### Calculated density and mean nearest-neighbour distance for crystals that contain cobalt

For 11 crystals that contain cobalt the density and mean nearest-neighbour distance were computed with HSE12s, using the unnamed plane-wave code, and the results are listed below. The mean atomic mass in the table is not a calculated result. It follows directly from the formula.

```json
[
  {"crystal": "LiCo2Si (Heusler)", "density (g/cm³)": 6.6, "mean atomic mass (u)": 38, "mean nearest-neighbour distance (Å)": 2.32},
  {"crystal": "CoPdO2 (R-3m)", "density (g/cm³)": 8.2, "mean atomic mass (u)": 49, "mean nearest-neighbour distance (Å)": 1.91},
  {"crystal": "Al4Co2RhRu (I4/mmm)", "density (g/cm³)": 7.4, "mean atomic mass (u)": 54, "mean nearest-neighbour distance (Å)": 2.49},
  {"crystal": "Al4Co2AgRu (I4/mmm)", "density (g/cm³)": 7.1, "mean atomic mass (u)": 54, "mean nearest-neighbour distance (Å)": 2.46},
  {"crystal": "FeCo (CsCl type)", "density (g/cm³)": 7.9, "mean atomic mass (u)": 57, "mean nearest-neighbour distance (Å)": 2.51},
  {"crystal": "LiCoIrSi (F-43m)", "density (g/cm³)": 10.9, "mean atomic mass (u)": 72, "mean nearest-neighbour distance (Å)": 2.42},
  {"crystal": "CoMo (CsCl type)", "density (g/cm³)": 9.5, "mean atomic mass (u)": 77, "mean nearest-neighbour distance (Å)": 2.60},
  {"crystal": "In2Co (Fddd)", "density (g/cm³)": 9.0, "mean atomic mass (u)": 96, "mean nearest-neighbour distance (Å)": 2.63},
  {"crystal": "In4CoPd (P4/mmm)", "density (g/cm³)": 8.4, "mean atomic mass (u)": 104, "mean nearest-neighbour distance (Å)": 2.68},
  {"crystal": "In8CoCuPd2 (I4/mmm)", "density (g/cm³)": 8.3, "mean atomic mass (u)": 104, "mean nearest-neighbour distance (Å)": 2.68},
  {"crystal": "CoW (CsCl type)", "density (g/cm³)": 14.8, "mean atomic mass (u)": 121, "mean nearest-neighbour distance (Å)": 2.61}
]
```

The mean atomic mass and the mean nearest-neighbour distance broadly move together here. A higher mean atomic mass usually means a larger mean nearest-neighbour distance, though not in every case. LiCoIrSi and Al4Co2RhRu are a case where the trend breaks. Although LiCoIrSi has the higher mean atomic mass, at 72 u versus 54 u, its mean nearest-neighbour distance is smaller, at 2.42 Å versus 2.49 Å.